Density, formation energy and volume per atom for crystals of three elements

The table below gives the density, formation energy and volume per atom of 13 crystals of three elements, which I calculated with PBE in VASP. Note on the table: the mean atomic mass is taken from the formula and is not a calculated quantity.

| crystal | structure | density (g/cm³) | formation energy (eV/atom) | volume per atom (Å³) | mean atomic mass (u) |
|---|---|---|---|---|---|
| Si2GeC5 | Cm | 4.07 | 0.2676 | 9.6 | 24 |
| LiMnF3 | P6_322 | 3.51 | −2.5824 | 11.2 | 24 |
| TiGeO4 | Pnc2 | 5.09 | −2.3018 | 10.0 | 31 |
| ZrTi3Si4 | Pmm2 | 4.56 | −0.5145 | 15.8 | 43 |
| GaAgO2 | R3m | 7.16 | −1.1498 | 12.1 | 52 |
| Ti3P2Te3 | P-62m | 6.06 | −0.3307 | 20.1 | 74 |
| Lu3ZrN4 | Pm-3m | 10.68 | −1.7894 | 13.1 | 84 |
| In7Ni4Sb | R3m | 7.89 | −0.1417 | 20.4 | 97 |
| Ta3AlC2 | P6_3/mmc | 12.28 | −0.6155 | 13.4 | 99 |
| Hf4CN2 | I4/mmm | 13.11 | −1.3208 | 13.6 | 108 |
| CaHfTe3 | Pnma | 6.42 | −1.0592 | 31.1 | 120 |
| NbWSb2 | P-6m2 | 10.45 | 0.2644 | 20.7 | 130 |
| CsPb4As3 | P4/mmm | 6.72 | −0.1076 | 36.6 | 148 |

I see a general tendency for volume per atom and mean atomic mass to increase together. The tendency does not hold for ZrTi3Si4 and Lu3ZrN4. Although ZrTi3Si4 has the larger volume per atom, 15.8 Å³ compared with 13.1 Å³, its mean atomic mass of 43 u is lower than the 84 u of Lu3ZrN4.

I see the same kind of exception when comparing Ti3P2Te3 with Ta3AlC2. The volume per atom of Ti3P2Te3 is larger, 20.1 Å³ against 13.4 Å³, yet the mean atomic mass of Ti3P2Te3 is lower, 74 u against 99 u for Ta3AlC2. The volume per atom is largest for CsPb4As3 and smallest for Si2GeC5.